Table of mean nearest-neighbour distance and density for crystals of three elements

For 21 crystals of three elements, the table gives the mean nearest-neighbour distance and density as calculated with LDA+U in Quantum ESPRESSO. Mean atomic masses come straight from the formula, not from the calculations.

| crystal | structure | mean nearest-neighbour distance (Å) | mean atomic mass (u) | density (g/cm³) |
|---|---|---|---|---|
| Hg4SeS3 | P3m1 | 2.534 | 122.2 | 7.970 |
| Zn4SeS3 | P3m1 | 2.313 | 54.6 | 4.662 |
| ZnCdO2 | Cmmm | 1.999 | 52.4 | 6.192 |
| HfTiS6 | Pm | 2.288 | 52.3 | 4.709 |
| Cr2CdS4 | spinel | 2.398 | 49.2 | 4.410 |
| SrZrO3 | cubic perovskite | 2.219 | 45.4 | 5.474 |
| ZnGeO2 | Cmmm | 1.966 | 42.5 | 4.927 |
| VCdO3 | Cmmm | 1.871 | 42.3 | 4.518 |
| VCdO3 | Cmcm | 1.844 | 42.3 | 4.512 |
| MnCr2S4 | spinel | 2.388 | 41.0 | 3.772 |
| HfTi3O8 | Immm | 1.957 | 37.5 | 5.791 |
| SrTiO3 | cubic perovskite | 2.093 | 36.7 | 5.271 |
| MnPS3 | C2/m | 2.136 | 36.4 | 3.111 |
| TiGeO4 | Cmmm | 1.899 | 30.7 | 5.229 |
| MgZnO2 | Pmmn | 2.081 | 30.4 | 5.480 |
| ZrTi3O8 | Immm | 1.957 | 30.2 | 4.641 |
| Ti2CO2 | I-4m2 | 1.872 | 27.9 | 3.864 |
| CaTiO3 | cubic perovskite | 2.068 | 27.2 | 4.050 |
| ZnAl2O4 | spinel | 1.906 | 26.2 | 4.713 |
| Ti3SiO8 | Immm | 1.841 | 25.0 | 4.350 |
| TiSi3O8 | Immm | 1.776 | 21.7 | 4.330 |

A larger mean nearest-neighbour distance mostly goes with a higher mean atomic mass in this table. Against this tendency, CaTiO3 has a larger mean nearest-neighbour distance than VCdO3 (Cmcm) (2.068 Å against 1.844 Å) and still a lower mean atomic mass (27.2 u against 42.3 u). Of all the crystals listed, Hg4SeS3 has the largest mean nearest-neighbour distance (2.534 Å) and TiSi3O8 the smallest (1.776 Å).